For 11 point defects in crystals that contain mercury, the maximum shift of a host atom and outward shift of the neighbours were calculated with Stillinger-Weber using LAMMPS 22 Jul 2025, and the values are given below.

| crystal | crystal structure | defect | max. shift of a host atom (Å) | mean outward shift of neighbours (Å) |
|---|---|---|---|---|
| ZnCd2Hg3Te3S3 | Cm | Te-on-Hg antisite (site 2 of 2), cell of 36 atoms | 0.17 | 0.1 |
| CdHg2Te3 | P3m1 | Cd vacancy, cell of 23 atoms | 0.69 | -0.6 |
| Zn3Hg3TeSe5 | P3m1 | Hg vacancy (next to 1 Se and 3 Te), cell of 35 atoms | 0.41 | -0.3 |
| Hg3TeS2 | P3m1 | Hg-on-Te antisite, cell of 24 atoms | 0.53 | 0.2 |
| ZnCd5Hg2Se8 | Cm | Cd vacancy (site 2 of 5), cell of 31 atoms | 0.03 | 0.0 |
| ZnHgS2 | P3m1 | Hg vacancy (site 3 of 3), cell of 35 atoms | 0.54 | -0.5 |
| HgSe | I-4m2 | Hg vacancy, −0.75% biaxial strain in the (001) plane, cell of 31 atoms | 0.57 | -0.6 |
| Cd2HgSe3 | P3m1 | Cd-on-Hg antisite, cell of 24 atoms | 0.01 | 0.0 |
| HgCdTe2 | R3m | Te vacancy (next to 3 Cd and 1 Hg), cell of 31 atoms | 2.88 | -0.8 |
| Hg3Te2S | P3m1 | Hg vacancy (next to 4 Te), cell of 23 atoms | 0.67 | -0.6 |
| ZnHgTeS | R3m | Hg-on-S antisite, cell of 28 atoms | 0.34 | 0.2 |

For the Te vacancy in HgCdTe2 a maximum shift of a host atom of 2.88 Å was obtained, the largest in the set, and for the Cd-on-Hg antisite in Cd2HgSe3 one of 0.01 Å, the smallest. Where the outward shift of the neighbours is larger, the maximum shift of a host atom is mostly smaller.

One exception is given by the Hg-on-Te antisite in Hg3TeS2, whose outward shift of the neighbours (0.2 Å) is larger than that of the Cd vacancy in ZnCd5Hg2Se8 (0.0 Å) while its maximum shift of a host atom (0.53 Å) is larger than that of the Cd vacancy in ZnCd5Hg2Se8 (0.03 Å). A deviation of the same kind is observed for the Hg-on-S antisite in ZnHgTeS relative to the Cd-on-Hg antisite in Cd2HgSe3. The outward shift of the neighbours of the Hg-on-S antisite in ZnHgTeS is larger, at 0.2 Å against 0.0 Å, but a larger maximum shift of a host atom is obtained for it (0.34 Å against 0.01 Å).